Films that contain antimony: surface energy and ionisation energy

The surface energy and ionisation energy of 8 films that contain antimony were calculated with PBEsol in GPAW with local orbitals, and the results are collected in the following table.

| crystal | crystal structure | film | surface energy (J/m²) | ionisation energy (eV) |
|---|---|---|---|---|
| Sn2SbBr(11-20) | P-6m2 | 4.3 Å | 0.38 | 4.3 |
| In2BSb3(100) | Imm2 | 4.2 Å | 0.42 | 4.6 |
| In2SbAs(11-20) | R3m | 4.5 Å | 0.42 | 4.9 |
| AlGaBSb3(11-20) | P3m1 | 8.3 Å | 0.52 | 4.6 |
| Bi2Sb2Te5Se(010) | Cm | 8.6 Å | 0.52 | 4.5 |
| AlGa3Sb4(11-20) | P3m1 | 10.8 Å | 0.53 | 4.7 |
| AlInSbAs(11-20) | P3m1 | 8.6 Å | 0.54 | 5.0 |
| AlGaSbAs(11-20) | P3m1 | 8.3 Å | 0.57 | 4.9 |

No crystal in the table exceeds the surface energy of AlGaSbAs(11-20) (0.57 J/m²), and none falls below that of Sn2SbBr(11-20) (0.38 J/m²). Surface energy and ionisation energy are positively correlated in this set: crystals whose surface energy is higher mostly have a higher ionisation energy. The trend does not hold for AlGaBSb3(11-20) and In2SbAs(11-20). Although the surface energy of AlGaBSb3(11-20), 0.52 J/m², is higher than that of In2SbAs(11-20), 0.42 J/m², the ionisation energy of AlGaBSb3(11-20) (4.6 eV) is lower than that of In2SbAs(11-20) (4.9 eV).